Maximum gap near the Fermi level and defect formation energy for a set of point defects in crystals that contain phosphorus

The data set covers 11 point defects in crystals that contain phosphorus. For each of them the table gives the maximum gap near the Fermi level and defect formation energy, calculated with PBEsol in GPAW.

| crystal | crystal structure | defect | max. gap near the Fermi level (eV) | defect formation energy (eV) |
|---|---|---|---|---|
| SrLa2P2Cl2 | Cc | La vacancy (site 2 of 2), cell of 27 atoms | 0.914 | 4.02 |
| Al3AsP2 | C222 | Al interstitial, cell of 25 atoms | 0.461 | 3.16 |
| Al4Sb3P | P-43m | Sb interstitial, cell of 33 atoms | 0.400 | 2.76 |
| FePI | Pmn2_1 | Fe-on-P antisite, cell of 24 atoms | 0.318 | 2.70 |
| InPS4 | I-4 | In-on-P antisite, cell of 30 atoms | 1.782 | 2.34 |
| Bi4P2Te5Se | P3m1 | Bi vacancy (site 2 of 4), cell of 35 atoms | 0.231 | 1.39 |
| AlBP2 | R3m | B-on-Al antisite, cell of 28 atoms | 0.660 | 0.04 |
| In7As2P5 | Imm2 | P-on-As antisite, cell of 28 atoms | 0.240 | -0.04 |
| CaZn2P2 | P-3m1 | Ca-on-Zn antisite, cell of 30 atoms | 0.824 | -0.15 |
| Al3In3As2P4 | Cm | Al-on-In antisite (next to 4 P), cell of 36 atoms | 1.378 | -0.69 |
| Al2In2AsP3 | Pm | Al-on-In antisite (next to 1 As and 3 P), cell of 32 atoms | 0.978 | -0.73 |

The defect formation energy ranges from -0.73 eV for the Al-on-In antisite in Al2In2AsP3 up to 4.02 eV for the La vacancy in SrLa2P2Cl2. Across this table, the defect formation energy shows no clear dependence on the maximum gap near the Fermi level. I split the table into the 4 crystals that contain indium and the others. The mean defect formation energy is 0.22 eV for the first group and 1.99 eV for the second.